Computed values of densities of states near the Fermi level for crystals that contain niobium

Calculated values of the densities of states near the Fermi level are given below for 8 crystals that contain niobium. They were obtained with PBE, using VASP. The mean atomic mass is included for comparison. It is obtained from the formula rather than from the calculations.

| crystal | structure | DOS within 0.2 eV of the Fermi level (states/eV per atom) | mean atomic mass (u) |
|---|---|---|---|
| NbCu2BiO6 | R-3 | 0.66 | 52.5 |
| NbVBC | R3m | 0.49 | 41.7 |
| Nb4N3 | I4/mmm | 0.41 | 59.1 |
| TaNb2VC4 | R3m | 0.41 | 58.2 |
| TiNbInC | P-6m2 | 0.37 | 66.9 |
| ZrTaNb2N4 | Cm | 0.37 | 64.3 |
| Ta3Nb2C5 | I4/mmm | 0.34 | 78.9 |
| Ba2NbSnO6 | Pmm2 | 0.11 | 58.2 |

Among the crystals listed, NbCu2BiO6 has the highest density of states near the Fermi level, at 0.66 states/eV per atom, whereas the lowest density of states near the Fermi level, 0.11 states/eV per atom, belongs to Ba2NbSnO6. The density of states near the Fermi level and the mean atomic mass are broadly related in the opposite sense, a higher density of states near the Fermi level usually going with a lower mean atomic mass. The tendency does not hold for TiNbInC and Ba2NbSnO6. Here TiNbInC has the higher density of states near the Fermi level (0.37 states/eV per atom, against 0.11 states/eV per atom for Ba2NbSnO6), but its mean atomic mass, 66.9 u, is higher than the 58.2 u found for Ba2NbSnO6.